Here are 8 elemental crystals with their Poisson's ratio, longitudinal speed of sound, Young's modulus and minimum direct gap. These values come from SCC-DFTB calculations run in DFTB+.

| crystal | Poisson's ratio | longitudinal speed of sound (km/s) | Young's modulus (GPa) | minimum direct gap (eV) |
|---|---|---|---|---|
| C (P4_32_12) | 0.0947 | 18.03 | 1129.56 | 7.329 |
| C (R-3) | 0.1004 | 18.81 | 1224.75 | 6.029 |
| C (Ia-3) | 0.1020 | 19.30 | 1295.50 | 4.232 |
| Si (diamond) | 0.2383 | 8.87 | 153.45 | 1.268 |
| Si (P6_3/mmc) | 0.2391 | 8.88 | 153.30 | 1.256 |
| Si (C2/m) | 0.2421 | 8.65 | 139.18 | 1.143 |
| Si (R-3) | 0.2435 | 8.44 | 154.11 | 0.825 |
| Si (Cmcm) | 0.2561 | 8.44 | 124.53 | 1.542 |

Looking down the columns, crystals with a higher Young's modulus usually also show a higher longitudinal speed of sound. Compare Si (R-3) with Si (P6_3/mmc). Although Si (R-3) has the higher Young's modulus, 154.11 GPa against 153.30 GPa, its longitudinal speed of sound of 8.44 km/s is lower than that of Si (P6_3/mmc), 8.88 km/s. If you take the 3 entries that contain carbon, their Young's modulus averages 1216.60 GPa. For the others the average is 144.91 GPa.